The workflow computed band gap, density and volume per atom for 9 crystals of space group Amm2 that contain phosphorus. It used r2SCAN as the method and GPAW as the program. The results are collected in the following table. The column for mean atomic mass does not come from the calculations. It is derived from the formula of each crystal.

| crystal | band gap (eV) | density (g/cm³) | volume per atom (Å³) | mean atomic mass (u) |
|---|---|---|---|---|
| Ta2Nb2WMoP6 | 0.00 | 9.096 | 15.42 | 84.45 |
| TaNb2WP4 | 0.00 | 9.004 | 15.55 | 84.31 |
| TaCr2WP4 | 0.00 | 8.957 | 13.73 | 74.08 |
| TaNbMoP3 | 0.00 | 8.302 | 15.42 | 77.12 |
| TaNbMo2P4 | 0.00 | 8.061 | 15.18 | 73.71 |
| AlIn3SbP3 | 0.69 | 4.603 | 26.43 | 73.27 |
| Y3Sc3FeP2 | 0.00 | 4.535 | 21.13 | 57.71 |
| Rb6SbPTe8 | 0.68 | 4.069 | 43.02 | 105.40 |
| K6SbPTe8 | 0.58 | 3.808 | 38.38 | 88.01 |

The highest density in the table is that of Ta2Nb2WMoP6, 9.096 g/cm³. The lowest is that of K6SbPTe8, 3.808 g/cm³. The data show an inverse tendency. A higher density generally comes with a smaller volume per atom. TaNb2WP4 and TaNbMo2P4 are an example of an exception. Although the density of TaNb2WP4 is higher, at 9.004 g/cm³ against 8.061 g/cm³, its volume per atom is larger, at 15.55 Å³ against 15.18 Å³. Heavier atoms explain why TaNb2WP4 is denser than TaNbMo2P4. The mean atomic mass is 84.31 u for TaNb2WP4 and 73.71 u for TaNbMo2P4. This outweighs the larger volume per atom of TaNb2WP4. The mean density is 8.684 g/cm³ for the 5 crystals that contain tantalum and 4.254 g/cm³ for all others. Some of the crystals listed exist only on paper. These calculations cannot show whether all of them can be made.